Calculated ionisation energy and minimum direct gap for films with (0001) faces

Below are the ionisation energy and minimum direct gap of 8 films with (0001) faces. Each value comes from an HSEsol calculation carried out in VASP. The geometries were taken from an earlier relaxation with r2SCAN, a method different from the one used here.

| crystal | crystal structure | film | ionisation energy (eV) | minimum direct gap (eV) |
|---|---|---|---|---|
| Na3Bi(0001) | P6_3/mmc | 14.4 Å | 3.2 | 0.5 |
| Ge(0001) | P6_3/mmc | 13.4 Å, H-capped | 4.7 | 0.9 |
| C(0001) | P6_3/mmc | 4.1 Å, H-capped | 4.7 | 3.9 |
| Te(0001) | P3_121 | 6.0 Å | 6.1 | 1.1 |
| Sn3N4(0001) | P6_3/m | 8.6 Å | 6.5 | 1.0 |
| ScInO3(0001) | R-3 | 19.1 Å | 7.2 | 4.5 |
| Y2O3(0001) | P-3m1 | 11.6 Å | 7.4 | 5.7 |
| GeO2(0001) | P3_221 | 7.6 Å | 9.6 | 4.6 |

- The ionisation energy and the minimum direct gap largely go together: a higher ionisation energy usually comes with a larger minimum direct gap.
- One exception is Sn3N4(0001), which has a higher ionisation energy than C(0001) (6.5 eV against 4.7 eV) but a smaller minimum direct gap (1.0 eV against 3.9 eV).
- The minimum direct gap ranges from 0.5 eV for Na3Bi(0001) up to 5.7 eV for Y2O3(0001).
- The 3 crystals that contain oxygen have a mean minimum direct gap of 4.9 eV, against 1.5 eV for the others.